**Point defects in crystals that contain iron compared by distance to the site's neighbours and maximum atomic spin moment**

What this table holds is the distance to the site's neighbours and maximum atomic spin moment of 7 point defects in crystals that contain iron. None of it is measured: every value comes from PBE calculations run in VASP.

\begin{tabular}{lrrrr}
\hline
crystal & crystal structure & defect & mean distance to neighbours (Å) & max. spin moment of an atom (μB) \\
\hline
SrFe4Sb12 & Im-3 & 12.5\% Ru & 2.633 & 0.704 \\
Fe3N & P6\_322 & 25\% B & 1.974 & 2.142 \\
Fe2P & P4/nmm & 25\% Mn & 2.313 & 2.828 \\
FeNi3 & Cu3Au type & Co-doped, cell of 32 atoms & 2.500 & 2.889 \\
Fe3Ni20B6 & Fm-3m & Zn-doped, cell of 29 atoms & 2.251 & 3.158 \\
FeI2 & – & 8.33\% Ga, sheet & 2.860 & 3.380 \\
NaFeO2 & C2/m & Ag-doped, cell of 32 atoms & 2.451 & 3.835 \\
\hline
\end{tabular}

Sorting by distance to the site's neighbours leaves the maximum atomic spin moments scattered, so for this set there is no clear link between them. If you run down the column, FeI2 with 8.33% Ga has the largest distance to the site's neighbours at 2.860 Å, and Fe3N with 25% B has the smallest at 1.974 Å.